Here we look at 11 films that contain gold. For each one, the mean nearest-neighbour distance and surface energy were calculated with PET-MAD-S 1.6, using UPET 0.3.1.

```
crystal            crystal structure    film  mean nearest-neighbour distance (Å)  surface energy (J/m²)
Nb8Au(101)                    I4/mmm   6.4 Å                                2.673                   2.41
ScAuSi(11-20)                  P-6m2   4.2 Å                                2.635                   1.50
LuZrAu4(100)                    C2/m  13.3 Å                                2.891                   1.45
ScAuSn(110)             half-Heusler   6.8 Å                                2.769                   1.40
LuAu(110)                  CsCl type   5.0 Å                                2.858                   1.27
MgAl2AgAu2(11-20)              P-3m1   9.0 Å                                2.683                   0.99
SrZnAu5(100)                   I-4m2   7.1 Å                                2.731                   0.89
Au3Bi(100)                      Pmmn  11.6 Å                                2.839                   0.85
In2Au(111)              antifluorite   7.7 Å                                2.827                   0.63
Au4IN(100)                     I-4m2  10.8 Å                                2.173                   0.44
GaAuTe2(11-20)                  P3m1   4.4 Å                                2.597                   0.09
```

For these crystals, the surface energy and the mean nearest-neighbour distance do not appear to be related in any clear way. The highest surface energy in this table is that of Nb8Au(101), 2.41 J/m², while the lowest is that of GaAuTe2(11-20), 0.09 J/m².